### Calculated volume per atom and density of crystals of three elements

Using AM05 in VASP, the volume per atom and density were calculated for 19 crystals of three elements, and these values make up the table below.

| crystal | volume per atom (Å³) | density (g/cm³) |
|---|---|---|
| Cs2SnCl6 (Fm-3m) | 33.90 | 3.250 |
| BC2N (Pmm2) | 5.82 | 3.482 |
| Sc2CO (P-6m2) | 13.79 | 3.551 |
| TiSiC2 (P6_3mc) | 11.53 | 3.598 |
| Ca2SiO4 (I4/mmm) | 10.57 | 3.866 |
| Mg3Cu3As4 (P-43m) | 19.58 | 4.776 |
| ZrVSi4 (F222) | 14.28 | 4.932 |
| AlGa4N5 (I-4m2) | 11.17 | 5.589 |
| InBiS2 (P-6m2) | 28.37 | 5.676 |
| MgCuSb (half-Heusler) | 19.56 | 5.932 |
| Sn4Se3S (Pm-3m) | 25.80 | 5.983 |
| MgMoN2 (P6_3/mmc) | 9.53 | 6.458 |
| CoNi5O6 (P-3m1) | 8.74 | 7.098 |
| Hg5Se2S3 (I-4m2) | 27.15 | 7.689 |
| InRh2Ge3 (Fmm2) | 16.30 | 9.142 |
| InCo3C (Pm-3m) | 10.75 | 9.380 |
| TaNb2C3 (R32) | 11.39 | 9.785 |
| TaMoN2 (Pmm2) | 10.24 | 12.366 |
| Pt4Si3Ge (Cmc2_1) | 15.13 | 12.861 |

There is no clear link between the volume per atom and the density in the data collected here. In general, density equals the mean atomic mass over the volume per atom. Using u for the mass and Å³ for the volume, the quotient has to be multiplied by 1.6605 to give g/cm³. Among the 3 crystals that contain sulfur, the volume per atom averages 27.11 Å³, whereas the other crystals average 13.89 Å³. A useful comparison is between TiSiC2 and TaNb2C3: their volume per atom is very similar at 11.53 Å³ and 11.39 Å³, while their density is clearly different at 3.598 g/cm³ and 9.785 g/cm³. Of all the crystals in the table, Cs2SnCl6 has the largest volume per atom at 33.90 Å³, while BC2N has the smallest volume per atom at 5.82 Å³.